### Films that contain tantalum: surface energy and mean nearest-neighbour distance

We collect here the surface energy and mean nearest-neighbour distance of 8 films that contain tantalum. EAM calculations in LAMMPS provide every value.

| crystal | crystal structure | film | surface energy (J/m²) | mean nearest-neighbour distance (Å) |
|---|---|---|---|---|
| TaCo3(0001) | R-3m | 16.7 Å | 2.035 | 2.5431 |
| TaW2(100) | Fmmm | 4.8 Å | 2.754 | 2.7226 |
| Ta2W3(010) | Fmmm | 4.6 Å | 2.289 | 2.7232 |
| TaPd8(100) | I4/mmm | 12.4 Å | 1.623 | 2.7233 |
| TaW2Mo2(010) | Fmm2 | 6.8 Å | 2.291 | 2.7290 |
| Ta2W(100) | Fmmm | 4.8 Å | 2.527 | 2.7386 |
| TiTaMo2(010) | Imm2 | 8.9 Å | 1.949 | 2.7481 |
| Ta6Mo(001) | C2/m | 7.2 Å | 2.427 | 2.7594 |

Knowing the surface energy of a crystal here tells little about its mean nearest-neighbour distance. Ta6Mo(001) has the largest mean nearest-neighbour distance in the table, 2.7594 Å, and TaCo3(0001) the smallest, 2.5431 Å.